I calculated the mean nearest-neighbour distance and maximum zone-centre phonon frequency without LO shift of 14 crystals of space group Cm with MACE-MPA-0, running MACE, and set out the values in the table below.

\begin{tabular}{lrr}
\hline
crystal & mean nearest-neighbour distance (Å) & max. phonon at Γ, no LO shift (cm⁻¹) \\
\hline
Sn2Pb3SeS4 & 2.960 & 238 \\
Rb6AlGaO6 & 2.249 & 656 \\
Zn5FeO6 & 2.006 & 493 \\
TaW2N3 & 2.158 & 502 \\
Al2GaBN4 & 1.761 & 880 \\
Lu3GaO6 & 2.046 & 650 \\
InBSb2 & 2.321 & 481 \\
Ta3V3B8 & 2.014 & 798 \\
Ca5CdO6 & 2.297 & 454 \\
Al2GaInSb4 & 2.699 & 285 \\
AlGa4BSb6 & 2.556 & 436 \\
NbWSi3Ge & 2.646 & 356 \\
Y3Sc2AlN6 & 2.219 & 613 \\
Li2TaNbO6 & 1.925 & 880 \\
\hline
\end{tabular}

Of the crystals in the table, Sn2Pb3SeS4 has the largest mean nearest-neighbour distance, 2.960 Å, and Al2GaBN4 the smallest, 1.761 Å. There is a tendency, though not a strict one, for the mean nearest-neighbour distance to decrease as the maximum zone-centre phonon frequency without LO shift increases. I note an exception in Rb6AlGaO6 and Zn5FeO6. Although Rb6AlGaO6 has a higher maximum zone-centre phonon frequency without LO shift (656 cm⁻¹) than Zn5FeO6 (493 cm⁻¹), its mean nearest-neighbour distance of 2.249 Å is larger than the 2.006 Å found for Zn5FeO6.